We calculated the ionisation energy, minimum direct gap and electron affinity of 10 sheets that contain selenium with r2SCAN, using GPAW. The table shows the results. All structures used here had first been relaxed with PBE.

```
crystal,ionisation energy (eV),minimum direct gap (eV),electron affinity (eV)
TaNbSe2O2,6.2,0.37,6.022
GeSnSe2S2,6.2,0.71,5.659
PtPbSe4,5.6,0.62,5.445
Sn2Se3S,6.4,1.16,5.296
ZrHfSe2S2,6.1,0.97,5.273
Zr2Se3S,6.1,0.92,5.167
ZrSe2,6.0,1.44,5.154
Sc2Te2Se,5.6,1.33,4.971
Sb2Se3,5.7,1.04,4.909
As2Se3,5.4,1.05,4.510
```

The highest ionisation energy belongs to Sn2Se3S, at 6.4 eV, while As2Se3 has the lowest, at 5.4 eV. The ionisation energy and the electron affinity tend to rise together: a higher ionisation energy usually goes with a larger electron affinity. An exception is Zr2Se3S, whose ionisation energy of 6.1 eV is higher than that of PtPbSe4 (5.6 eV), while its electron affinity, 5.167 eV, is smaller than that of PtPbSe4, 5.445 eV.